Crystals that contain nickel: shear modulus, longitudinal speed of sound and Debye temperature

The shear modulus, longitudinal speed of sound and Debye temperature below were calculated for 6 crystals that contain nickel with MACE-MPA-0, using MACE.

| crystal | shear modulus (GPa) | longitudinal speed of sound (km/s) | elastic Debye temperature (K) |
|---|---|---|---|
| ZrNi2PtSi4 (Pm) | 40.73 | 5.183 | 324.0 |
| Fe2Co2Ni (R3m) | 47.61 | 5.147 | 355.0 |
| Cd2Co3Ni3C2 (P4mm) | 68.98 | 5.454 | 415.5 |
| Ni2PdPt (P4mm) | 78.34 | 4.887 | 345.3 |
| Ti4Ni3PtSi4 (Pm) | 88.93 | 6.485 | 500.5 |
| NiRu2 (P4/nmm) | 149.03 | 6.534 | 516.6 |

- The highest Debye temperature belongs to NiRu2 (516.6 K), the lowest to ZrNi2PtSi4 (324.0 K).
- By and large, the crystals with the higher shear modulus are also those with the higher Debye temperature.
- Compare Ni2PdPt with Fe2Co2Ni. With 78.34 GPa, Ni2PdPt has the higher shear modulus (against 47.61 GPa), yet its Debye temperature of 345.3 K is lower than the 355.0 K of Fe2Co2Ni.